Calculations with r2SCAN+rVV10 in VASP 6.6.1 gave the density, volume per atom and band gap listed here for 18 crystals that contain sulfur.

```
crystal         structure  density (g/cm³)  volume per atom (Å³)  band gap (eV)
SiS2                 Ibam             2.11                24.190          3.109
AlPS4                 I-4             2.34                22.003          2.645
BeS             NiAs type             2.77                12.318          1.792
B2S3                 R-3c             2.20                17.818          1.527
Al2Ga2In4Se5S3         Pm             4.56                26.016          1.394
Ga4In4Se5S3            Pm             4.92                25.951          1.099
W4Te3Se4S              Pm             9.05                22.426          0.981
Sb4Te2Se3S             Cm             5.89                28.521          0.602
Pb8Se7S              Pmmm             8.16                28.517          0.530
PbSnS3                R3m             5.61                24.980          0.183
WMo3Te7S               Pm             7.66                25.221          0.000
TaPtTe2S2            P2/m             7.90                24.370          0.000
LaS             rock salt             5.63                25.220          0.000
WSn2Se3S3            P3m1             6.10                22.832          0.000
PdReS4               Imma             6.04                19.275          0.000
ReMoTe3S             P3m1             8.10                23.825          0.000
In8Te6SeS            Cmm2             6.01                31.007          0.000
NbWTe2S2            P-6m2             7.49                22.014          0.000
```

As a tendency, crystals with a larger band gap showed a lower density. A counterexample was W4Te3Se4S compared with LaS. Its band gap of 0.981 eV exceeded the 0.000 eV of LaS, but its density of 9.05 g/cm³ was higher than the 5.63 g/cm³ of LaS. Taken as a group, the 7 crystals that contain tellurium averaged 0.226 eV in band gap, the remaining ones 1.116 eV.